**Barium-doped crystals: distance to the site's neighbours, change in volume per atom and gap between filled and empty levels**

Here we collect calculated distance to the site's neighbours, change in volume per atom and gap between filled and empty levels for 10 barium-doped crystals. The calculations used PBEsol and were run in Quantum ESPRESSO.

```
crystal     crystal structure                                                                defect  mean distance to neighbours (Å)  change in volume (%)  gap between filled and empty levels (eV)
YNbNi2Sn2                 R3m                                            Ba-doped, cell of 24 atoms                           3.0964                   3.9                                      0.00
YSc3InN5                 I4mm                                            Ba-doped, cell of 50 atoms                           2.5464                   2.7                                      0.00
K3ZnH5                 I4/mcm                                            Ba-doped, cell of 36 atoms                           2.8863                  -0.2                                      0.00
Cs2ClF                   R-3m  Ba-doped, −1.2% biaxial strain in the (0001) plane, cell of 28 atoms                           2.8446                  -0.7                                      0.00
LaAlTe3                 I-4m2                                            Ba-doped, cell of 25 atoms                           3.3163                   2.4                                      0.00
SrPb3Se2S2               R-3m                                            Ba-doped, cell of 32 atoms                           3.1549                   1.1                                      0.62
Sr4As2O                I4/mmm                                            Ba-doped, cell of 35 atoms                           3.1286                   0.9                                      1.06
Mg2C3                    Pnnm                                            Ba-doped, cell of 30 atoms                           2.6997                   6.1                                      1.27
Sr2PH                    P3m1                                            Ba-doped, cell of 36 atoms                           3.0668                   0.6                                      1.51
SrCrO4                 P2_1/c                                            Ba-doped, cell of 24 atoms                           2.7560                   3.6                                      2.80
```

Sorting the table by change in volume per atom does not bring the gap between filled and empty levels into any recognizable order. The mean gap between filled and empty levels is 1.50 eV for the 4 crystals that contain strontium and 0.21 eV for all others.